Using VASP and RPBE, we obtained the band gap, electron affinity and ionisation energy of 7 films that contain lead, listed in the table that follows. Structural relaxation was carried out separately, with PBE, ahead of these calculations.

```
crystal         crystal structure    film  band gap (eV)  electron affinity (eV)  ionisation energy (eV)
SiGe2Pb(11-20)                R3m   4.2 Å           0.43                    4.20                     4.6
Pb6SeS5(100)                 C2/m  19.2 Å           0.44                    3.79                     4.2
Pb2TeSe(11-20)               R-3m   9.0 Å           1.11                    3.60                     4.7
PbSe(110)               rock salt  13.2 Å           1.03                    3.57                     4.6
PbAs2O6(11-20)              P-31m   5.0 Å           3.30                    3.38                     6.7
PbTe(001)               rock salt  13.1 Å           1.20                    3.34                     4.5
Pb5SeS4(010)                 C2/m   8.6 Å           1.41                    3.15                     4.6
```

Of all the entries, PbAs2O6(11-20) reaches the largest band gap (3.30 eV), while SiGe2Pb(11-20) has the smallest band gap (0.43 eV). Crystals with a larger band gap tend to have a smaller electron affinity, though not necessarily without exceptions. One exception is given by Pb2TeSe(11-20) and PbSe(110): the band gap is larger for Pb2TeSe(11-20) (1.11 eV) than for PbSe(110) (1.03 eV), while the electron affinity is larger for Pb2TeSe(11-20) (3.60 eV) than for PbSe(110) (3.57 eV).